# Table of transverse speed of sound and volume per atom for crystals that contain niobium

We calculated the transverse speed of sound and volume per atom of 10 crystals that contain niobium with MACE-MPA-0 as implemented in MACE, and the values are collected in the table.

\begin{tabular}{lrr}
\hline
crystal & transverse speed of sound (km/s) & volume per atom (Å³) \\
\hline
Nb4CN3 (Cm) & 4.147 & 11.09 \\
Nb2CuSi2 (Immm) & 3.850 & 14.32 \\
Ta2NbN3 (Amm2) & 3.683 & 10.89 \\
Ti2TaNbO8 (C2/m) & 3.619 & 11.48 \\
YNbGe2O8 (I-4) & 3.499 & 11.03 \\
Nb2BO (R-3m) & 3.311 & 11.79 \\
Li3NbS4 (P-43m) & 2.270 & 29.06 \\
Ta3Nb3Co4Cu2 (I4/mmm) & 2.112 & 14.48 \\
TaNbSe5 (C2/m) & 1.796 & 28.28 \\
ZrNb (Cmmm) & 1.699 & 20.50 \\
\hline
\end{tabular}

A tendency was seen for the volume per atom to be smaller in crystals with a higher transverse speed of sound. Compared with YNbGe2O8, Nb2CuSi2 had a higher transverse speed of sound (3.850 km/s against 3.499 km/s) but a larger volume per atom (14.32 Å³ against 11.03 Å³), contrary to the trend.